The table lists the band gap and volume per atom of 7 crystals of space group Pmn2_1 that contain oxygen, which we calculate with PBEsol in the unnamed code.

```
crystal,band gap (eV),volume per atom (Å³)
AlHO2,5.966,7.02
GaHO2,3.384,7.84
InHO2,1.982,9.94
TiCrO4,0.000,10.69
CuSO4,0.000,10.99
TaNbO4,0.000,11.68
MgSnO2,0.990,14.60
```

The band gap drops at every step of the series AlHO2 5.966 eV, GaHO2 3.384 eV, InHO2 1.982 eV. Crystals with a larger band gap mostly have a smaller volume per atom. One exception involves MgSnO2 and TiCrO4. The band gap of MgSnO2 is larger (0.990 eV against 0.000 eV), but its volume per atom is larger (14.60 Å³ against 10.69 Å³). Splitting the table, we find a mean band gap of 3.777 eV for the 3 crystals that contain hydrogen and of 0.247 eV for all others.